This table covers 7 point defects in crystals that contain sulfur. Their density of states near the Fermi level and substitution energy come from PBE+D3(BJ) calculations run in VASP.

| crystal | crystal structure | defect | DOS within 0.4 eV of the Fermi level (states/eV per atom) | substitution energy (eV) |
|---|---|---|---|---|
| Sn2TeSeS2 | P3m1 | I-doped, +1% biaxial strain in the (0001) plane, cell of 24 atoms | 0.24 | −0.88 |
| HfW3S8 | P-6m2 | Sc-doped, cell of 36 atoms | 0.22 | −0.56 |
| NbSn3Se2S6 | P-3m1 | Br-doped, cell of 36 atoms | 0.29 | −0.48 |
| TaWSeS3 | P3m1 | Nb-doped, cell of 24 atoms | 0.35 | −0.09 |
| NbWSe3S | P3m1 | P-doped, cell of 24 atoms | 0.48 | 1.62 |
| Hf2Te2SeS | Cm | P-doped, cell of 24 atoms | 0.23 | 1.89 |
| TaW2MoS8 | P-6m2 | As-doped, cell of 36 atoms | 0.21 | 2.41 |

P-doped NbWSe3S has the highest density of states near the Fermi level, 0.48 states/eV per atom, while As-doped TaW2MoS8 has the lowest, 0.21 states/eV per atom. Across the table, the substitution energy says little about the density of states near the Fermi level.

Only neutral defects are considered. Atoms are exchanged with the pure elements in the energies given.